**Point defects in crystals that contain lithium: calculated change in volume per atom and distance to the site's neighbours**

The table below gives the change in volume per atom and distance to the site's neighbours for 16 point defects in crystals that contain lithium. All values were obtained from PBE calculations carried out in VASP 6.6.1.

| crystal | crystal structure | defect | change in volume (%) | mean distance to neighbours (Å) |
|---|---|---|---|---|
| LiC | Immm | 25% Mg, −1.5% biaxial strain in the (100) plane | -3.0 | 2.1683 |
| Li6LaYBi4 | P2/m | Ge-doped, cell of 24 atoms | -2.6 | 3.0040 |
| LiAg2 | P-3m1 | Ni-doped, cell of 27 atoms | -1.9 | 2.8289 |
| Li2CdPb | Heusler | Al-doped, cell of 32 atoms | -1.0 | 2.9536 |
| Li2Se3C | P6_3/mcm | 25% B | 0.7 | 1.9638 |
| LiTaO3 | R3c | Zr-doped, cell of 40 atoms | 1.3 | 2.0959 |
| LiIn2 | CdI2 type | 25% Ga | 1.6 | 3.1932 |
| Li2AgF4 | C2/c | 12.5% Mg | 2.3 | 2.0044 |
| LiInO2 | I4_1/amd | Hg-doped, cell of 32 atoms | 2.8 | 2.3535 |
| Li8HfO6 | R-3 | 16.7% N | 2.9 | 2.1030 |
| K2LiAlH6 | R-3m | Na-doped, cell of 40 atoms | 3.5 | 2.2116 |
| Li2ZnCdP2 | P-4m2 | 12.5% Sn | 4.2 | 2.7164 |
| LiTa2AgO6 | R3 | Pb-doped, cell of 40 atoms | 4.7 | 2.6106 |
| Li6ClF5 | P2/m | S-doped, cell of 24 atoms | 5.1 | 2.4526 |
| Li3Sb | Fm-3m | 8.33% Pb | 8.9 | 2.9362 |
| LiGaS2 | R3m | 25% Br | 14.3 | 2.8058 |

The distance to the site's neighbours does not follow the change in volume per atom in any clear way across the table. The largest distance to the site's neighbours in the table belongs to LiIn2 with 25% Ga (3.1932 Å) and the smallest distance to the site's neighbours to Li2Se3C with 25% B (1.9638 Å).